Table of minimum direct gaps for crystals that contain arsenic

For 8 crystals that contain arsenic, the minimum direct gaps were calculated with LDA in GPAW and are given in the table. The crystal structures were relaxed with r2SCAN before these calculations. The mean atomic mass column follows directly from the formula, not from the calculations.

```
crystal             minimum direct gap (eV)  mean atomic mass (u)
MgAs2O6 (P-42_1m)                     0.296                    30
AlInAs2 (P-4m2)                       0.481                    73
Ga7As6P (R3)                          0.487                    69
Ga6As5P (Cm)                          0.523                    69
FeAsSe (P2_1/c)                       0.601                    70
Al3GaIn2As3P3 (Cm)                    1.150                    58
Y3AgAs2Te2 (P-4m2)                    1.188                    97
CsZnAs3O6 (R3)                        2.913                    47
```

No systematic connection between the minimum direct gap and the mean atomic mass can be made out from the values listed.

No statement on whether these crystals can be made is implied by the calculations. Some of them have not been made and exist only on paper.